## Computed band gaps of crystals of two elements

VASP calculations at the G0W0@HSE06 level provide the band gaps listed here for 15 crystals of two elements. HSE06+D3 was used beforehand to relax the crystal structures. Mean atomic masses in the table follow from the formulas and are not results of the calculations.

| crystal | structure | band gap (eV) | mean atomic mass (u) |
|---|---|---|---|
| CO2 | Pbcn | 11.0 | 14.67 |
| CO2 | rutile | 11.0 | 14.67 |
| CO2 | P4_2/mnm | 11.0 | 14.67 |
| CO2 | Pa-3 | 11.2 | 14.67 |
| SF6 | Im-3m | 13.4 | 20.86 |
| CS2 | Pbcn | 6.3 | 25.38 |
| GeCl3 | R-3 | 7.1 | 44.75 |
| Se2C | Pbcn | 4.8 | 56.65 |
| InSe | R3m | 1.6 | 96.90 |
| HgF | I4/mmm | 3.8 | 109.79 |
| HfSe2 | CdI2 type | 1.4 | 112.14 |
| HgCl | I4/mmm | 4.8 | 118.02 |
| Sb2Te3 | R-3m | 0.4 | 125.26 |
| HgBr | I4/mmm | 4.0 | 140.25 |
| HgI | I4/mmm | 3.2 | 163.75 |

Band gap ranges from 0.4 eV for Sb2Te3 to 13.4 eV for SF6. In most cases, the crystals whose band gap is larger have a lower mean atomic mass. Not every pair follows this. For HgCl, the band gap is larger than for InSe (4.8 eV against 1.6 eV), but the mean atomic mass is higher (118.02 u against 96.90 u).